Elastic constant C11, formation energy and elastic constant C13 computed for crystals of four elements

For 20 crystals of four elements, the elastic constant C11, formation energy and elastic constant C13 were calculated with MACE-MPA-0 in MACE and collected in the table below.

\begin{tabular}{lrrrr}
\hline
crystal & structure & C11 (GPa) & formation energy (eV/atom) & C13 (GPa) \\
\hline
TaNb2VC4 & R3m & 564.2 & -0.5129 & 220 \\
HfNb2CN2 & I4mm & 498.3 & -1.1717 & 157 \\
Zr2Ti2CN3 & R-3m & 447.6 & -1.5266 & 172 \\
TaNbAl2Fe4 & R-3m & 418.4 & -0.3964 & 150 \\
Ti3V3Al2C4 & P3m1 & 376.1 & -0.6754 & 116 \\
Zr3Hf3C2N2 & R32 & 350.5 & -1.1373 & 132 \\
AlInCo4Ru2 & R-3m & 316.7 & 0.0637 & 137 \\
Al2NiCuRu2 & P4mm & 261.5 & -0.3363 & 142 \\
Ni2Pt2SiGe & P-6m2 & 257.2 & -0.3698 & 151 \\
BaRu2PbO6 & P4/mmm & 210.9 & -1.4624 & 139 \\
AlGaIn5N7 & R3m & 205.0 & -0.1712 & 74 \\
Hf4BiAsP2 & P-6m2 & 193.2 & -1.0004 & 105 \\
HfGaNi2As & I4mm & 173.3 & -0.4754 & 135 \\
Al3In3AsP5 & P3m1 & 124.0 & -0.3774 & 43 \\
Ga2In3As2P3 & R3m & 104.7 & -0.2610 & 36 \\
Ca4BiPO & I4mm & 87.9 & -1.6269 & 21 \\
ScBAsP & R3m & 80.8 & -0.2669 & 32 \\
Mg2ZnCdSe4 & I-42m & 60.9 & -0.9602 & 39 \\
Al3In2As3N2 & R3m & 45.7 & -0.2219 & 63 \\
YGe3H3O6 & R3m & 43.8 & -1.5355 & 9 \\
\hline
\end{tabular}

No crystal in the table exceeded AlInCo4Ru2 in formation energy, which came to 0.0637 eV/atom, and none fell below Ca4BiPO, at −1.6269 eV/atom. The elastic constant C11 and the formation energy showed no evident connection among these crystals. A mean formation energy of −1.5416 eV/atom was found for the 3 crystals that contain oxygen, compared with −0.5763 eV/atom for the remainder.